# Crystals of space group P3m1 that contain antimony: mean nearest-neighbour distance and formation energy

This brief covers 13 crystals of space group P3m1 that contain antimony. The mean nearest-neighbour distance and formation energy in the table come from my r2SCAN calculations in the unnamed plane-wave code. The column for mean atomic mass is derived from each formula, not computed.

| crystal | mean nearest-neighbour distance (Å) | formation energy (eV/atom) | mean atomic mass (u) |
|---|---|---|---|
| AlSbAsN | 2.175 | 0.4073 | 59 |
| AlB5Sb6 | 2.302 | 0.3203 | 68 |
| Ga2SbAsN2 | 2.138 | 0.2069 | 61 |
| Sc2GaB3Sb6 | 2.429 | 0.1787 | 77 |
| Ga4B2Sb3As3 | 2.388 | 0.1092 | 74 |
| AlGaSbN | 2.117 | 0.0251 | 58 |
| CoCuSbP | 2.360 | -0.0357 | 69 |
| AlInSbN | 2.157 | -0.0904 | 69 |
| NiAuSnSb | 2.640 | -0.1752 | 124 |
| ScIn4SbAs5N | 2.533 | -0.1979 | 85 |
| Ga3InSb4 | 2.682 | -0.2038 | 101 |
| GaAlSb2 | 2.661 | -0.2393 | 85 |
| AlIn2SbP2 | 2.509 | -0.3578 | 73 |

Of all entries, AlSbAsN shows the highest formation energy, 0.4073 eV/atom. At the other end is AlIn2SbP2, with -0.3578 eV/atom. Where the mean nearest-neighbour distance is larger, the formation energy is usually lower. AlB5Sb6 and AlGaSbN do not fit the tendency. With 2.302 Å against 2.117 Å, AlB5Sb6 has the larger mean nearest-neighbour distance, while its formation energy of 0.3203 eV/atom is higher than the 0.0251 eV/atom of AlGaSbN. The 4 crystals that contain indium have a mean formation energy of -0.2125 eV/atom. The others average 0.0886 eV/atom. AlSbAsN and AlInSbN have nearly the same mean nearest-neighbour distance (2.175 Å and 2.157 Å), but clearly different formation energies: 0.4073 eV/atom and -0.0904 eV/atom.